The table lists 9 crystals that contain germanium with their elastic constant C11, volume per atom and effective electron mass, calculated with rev-vdW-DF2 in CP2K 2026.2. Whether every crystal listed here can actually be made is not settled by these calculations, and some are purely hypothetical.

| crystal | structure | C11 (GPa) | volume per atom (Å³) | electron mass (mₑ) |
|---|---|---|---|---|
| GeSb2Se4 | R3m | 87.5 | 26.57 | 0.2 |
| GeSb2Te2Se2 | R3m | 80.7 | 29.21 | 0.2 |
| GeSnS2 | R3m | 93.9 | 23.17 | 0.2 |
| Ge4Se3S | R3m | 96.8 | 23.35 | 0.3 |
| SiGe | zinc blende | 128.5 | 22.00 | 0.3 |
| GeSnTeSe | R3m | 81.6 | 28.90 | 0.3 |
| Ge4SeS3 | R3m | 99.6 | 21.97 | 0.4 |
| ScGeBiTe4 | R3m | 73.2 | 31.46 | 0.5 |
| Sc4GeTe7 | P-3m1 | 79.0 | 29.78 | 0.6 |

The elastic constant C11 ranges from 73.2 GPa for ScGeBiTe4 to 128.5 GPa for SiGe. The elastic constant C11 and the volume per atom tend to move in opposite directions: a higher elastic constant C11 usually means a smaller volume per atom. Ge4Se3S and GeSnS2 go against this tendency: Ge4Se3S has the higher elastic constant C11 (96.8 GPa against 93.9 GPa), yet its volume per atom, 23.35 Å³, is larger than that of GeSnS2, 23.17 Å³.